**Films that contain arsenic, calculated electron affinity and band gap**

The table below holds electron affinity and band gap for 7 films that contain arsenic. All values were calculated with PBE+D3 using VASP. Input structures: relaxed with r2SCAN.

```
crystal          crystal structure    film  electron affinity (eV)  band gap (eV)
AlGa2As3(010)                 Imm2   6.0 Å                     4.9          0.316
KAg2AsO4(100)                I-42m  14.7 Å                     4.7          0.517
In2AsP(001)                  P2_13  11.1 Å                     4.4          0.551
Al2GaSbAs2(100)              I-4m2   8.4 Å                     4.0          0.816
GaB2As3(100)                  Imm2   3.6 Å                     3.9          1.358
AlIn2SbAs2(100)               Imm2   8.7 Å                     3.9          0.951
KHgAs(11-20)              P6_3/mmc   4.5 Å                     1.7          1.004
```

Of all entries, AlGa2As3(010) has the largest electron affinity and KHgAs(11-20) the smallest (4.9 eV and 1.7 eV). In most rows a larger electron affinity goes with a smaller band gap. Counterexample: electron affinity of GaB2As3(100) is larger than that of KHgAs(11-20) (3.9 eV, 1.7 eV), yet the band gap of GaB2As3(100) is larger (1.358 eV, 1.004 eV).